Please find below the Poisson's ratio, maximum zone-centre phonon frequency without LO shift, elastic constant C12 and volume per atom of 17 crystals that contain mercury, which I calculated with PET-OMAD-S in UPET.

```
crystal      structure  Poisson's ratio  max. phonon at Γ, no LO shift (cm⁻¹)  C12 (GPa)  volume per atom (Å³)
BeHgS2           P-4m2             0.31                                   531      37.07                 19.00
Zn6CdHgS8         P3m1             0.33                                   341      53.17                 20.57
Zn2HgTeSe2        P3m1             0.33                                   222      37.64                 26.27
Zn2HgSe2S        I-4m2             0.33                                   278      33.06                 23.18
ZnBeHgTe3         P3m1             0.33                                   464      30.97                 28.04
NaHg2           P6/mmm             0.33                                   128      33.85                 23.25
HgSiN2             R3m             0.34                                  1046     107.58                 12.23
Zn2Hg2SeS3        P3m1             0.35                                   310      45.85                 22.90
ZnHgS2            P3m1             0.35                                   324      49.95                 22.09
Zn2Hg2TeS3        P3m1             0.36                                   317      43.68                 24.03
HgCdSe2          P-4m2             0.37                                   180      31.53                 28.46
CdHg5Te3S3        P3m1             0.37                                   263      39.44                 29.78
Mg2Cd2HgTe5        R3m             0.37                                   263      30.90                 33.95
Hg4Te3Se           R3m             0.38                                   160      34.74                 33.17
HgRhPb4           I422             0.39                                   151      55.76                 24.53
Hf2Hg           I4/mmm             0.39                                   150      66.76                 21.00
HgF2          fluorite             0.47                                   230      85.25                 14.12
```

The volume per atom and the elastic constant C12 tend to move in opposite directions: crystals with a larger volume per atom mostly show a lower elastic constant C12. This does not hold for HgRhPb4 and BeHgS2. The volume per atom of HgRhPb4 is larger, at 24.53 Å³ against 19.00 Å³, but its elastic constant C12 is higher, at 55.76 GPa against 37.07 GPa. Another exception is CdHg5Te3S3, whose volume per atom of 29.78 Å³ is larger than that of Zn2HgSe2S (23.18 Å³), while its elastic constant C12 (39.44 GPa) is nonetheless higher than the value for Zn2HgSe2S (33.06 GPa).